Formation energy and band gap of selected crystals that contain oxygen

The formation energy and band gap of 13 crystals that contain oxygen were determined by PBEsol calculations in GPAW and are presented below. The mean atomic mass requires no calculation and is obtained from the chemical formula.

```
crystal        structure  mean atomic mass (u)  formation energy (eV/atom)  band gap (eV)
MgAl4CdO8          F-43m                 26.62                     -2.7404           3.53
Ba3TiMoO8            R3m                 52.60                     -2.8159           2.82
TiCdB2O6             R-3                 27.79                     -2.4026           2.78
MgZnO2          I4_1/amd                 30.42                     -2.0722           1.88
Ca3Nb2SnO9         P-3m1                 37.92                     -2.5920           1.61
Zn8SeS6O           F-43m                 50.65                     -0.8266           0.56
Ba4ZrHfPb2O12     I4/mmm                 71.27                     -2.5790           0.56
WPbO5               I4mm                 67.29                     -1.3719           0.53
VIr3O6                R3                 72.36                     -0.8307           0.15
WGe2PbO8            Cmm2                 55.36                     -1.5628           0.00
ZnCd2O3            P-6m2                 56.37                     -1.0778           0.00
Ni5CuO8            F-43m                 34.64                     -0.8261           0.00
Ba4TaNbRu2O12     I4/mmm                 60.87                     -2.4902           0.00
```

The data indicate an inverse tendency: where the formation energy is higher, the band gap is mostly smaller. One departure from the trend concerns Zn8SeS6O and Ba4TaNbRu2O12: the formation energy of Zn8SeS6O is higher (-0.8266 eV/atom versus -2.4902 eV/atom), yet its band gap (0.56 eV) is larger than that of Ba4TaNbRu2O12 (0.00 eV).

Likewise, MgZnO2 does not follow the trend when compared with Ba4ZrHfPb2O12: its formation energy is higher (-2.0722 eV/atom against -2.5790 eV/atom), whereas its band gap, at 1.88 eV, is larger than the 0.56 eV of Ba4ZrHfPb2O12. The 3 crystals that contain cadmium have a mean band gap of 2.10 eV, compared with 0.81 eV for the remaining entries.